**Point defects in crystals that contain vanadium: calculated defect formation energy, outward shift of the neighbours and maximum shift of a host atom**

The defect formation energy, outward shift of the neighbours and maximum shift of a host atom of 12 point defects in crystals that contain vanadium were determined by PBEsol calculations in the unnamed code and are presented below.

```json
[
  {"crystal": "VNiPt", "crystal structure": "Pmmm", "defect": "V vacancy (next to 2 Ni, 8 Pt and 2 V), cell of 35 atoms", "defect formation energy (eV)": 2.9, "mean outward shift of neighbours (Å)": 0.0, "max. shift of a host atom (Å)": 0.120},
  {"crystal": "VSeO4", "crystal structure": "P2_1/c", "defect": "Se vacancy, cell of 47 atoms", "defect formation energy (eV)": -0.7, "mean outward shift of neighbours (Å)": 0.1, "max. shift of a host atom (Å)": 0.300},
  {"crystal": "V5P3N", "crystal structure": "P6_3/mcm", "defect": "V vacancy (8-fold site), cell of 35 atoms", "defect formation energy (eV)": 0.7, "mean outward shift of neighbours (Å)": -0.1, "max. shift of a host atom (Å)": 0.102},
  {"crystal": "Nb2VSi6", "crystal structure": "C222", "defect": "Nb-on-V antisite, cell of 36 atoms", "defect formation energy (eV)": -0.3, "mean outward shift of neighbours (Å)": 0.0, "max. shift of a host atom (Å)": 0.056},
  {"crystal": "TaV2MoC4", "crystal structure": "C2/m", "defect": "C vacancy (next to 1 Mo, 2 Ta and 3 V), cell of 31 atoms", "defect formation energy (eV)": -0.3, "mean outward shift of neighbours (Å)": 0.1, "max. shift of a host atom (Å)": 0.182},
  {"crystal": "Nb4VSe8", "crystal structure": "P6_3/mmc", "defect": "Se vacancy (3-fold site), cell of 25 atoms", "defect formation energy (eV)": 3.4, "mean outward shift of neighbours (Å)": 0.0, "max. shift of a host atom (Å)": 0.071},
  {"crystal": "TaVC2", "crystal structure": "P4/mmm", "defect": "C vacancy (next to 4 Ta and 2 V), cell of 31 atoms", "defect formation energy (eV)": 0.5, "mean outward shift of neighbours (Å)": 0.1, "max. shift of a host atom (Å)": 0.134},
  {"crystal": "Li2VAlO4", "crystal structure": "Pmmn", "defect": "Li vacancy, cell of 31 atoms", "defect formation energy (eV)": 1.3, "mean outward shift of neighbours (Å)": 0.1, "max. shift of a host atom (Å)": 0.151},
  {"crystal": "TaNb3V2C6", "crystal structure": "C2/m", "defect": "V-on-Nb antisite (site 1 of 2), cell of 36 atoms", "defect formation energy (eV)": 0.4, "mean outward shift of neighbours (Å)": 0.0, "max. shift of a host atom (Å)": 0.055},
  {"crystal": "VMoB4", "crystal structure": "Pmmm", "defect": "V-on-Mo antisite, cell of 24 atoms", "defect formation energy (eV)": -1.4, "mean outward shift of neighbours (Å)": 0.0, "max. shift of a host atom (Å)": 0.036},
  {"crystal": "TiV3Al2C2", "crystal structure": "P3m1", "defect": "Al-on-Ti antisite, cell of 32 atoms", "defect formation energy (eV)": 1.7, "mean outward shift of neighbours (Å)": 0.0, "max. shift of a host atom (Å)": 0.019},
  {"crystal": "Ta3Nb4VN8", "crystal structure": "Cm", "defect": "Nb vacancy (site 3 of 4), cell of 31 atoms", "defect formation energy (eV)": 3.7, "mean outward shift of neighbours (Å)": 0.1, "max. shift of a host atom (Å)": 0.144}
]
```

Among the crystals considered, the Se vacancy in VSeO4 has the largest maximum shift of a host atom (0.300 Å), while the Al-on-Ti antisite in TiV3Al2C2 has the smallest (0.019 Å). Crystals with a larger outward shift of the neighbours tend to have a larger maximum shift of a host atom. One departure from the trend concerns the V-on-Mo antisite in VMoB4 and the V vacancy in V5P3N: the outward shift of the neighbours of the V-on-Mo antisite in VMoB4 is larger (0.0 Å versus -0.1 Å), yet its maximum shift of a host atom (0.036 Å) is smaller than that of the V vacancy in V5P3N (0.102 Å). The energies listed correspond to neutral defects, with the pure elements serving as the reservoir for exchanged atoms.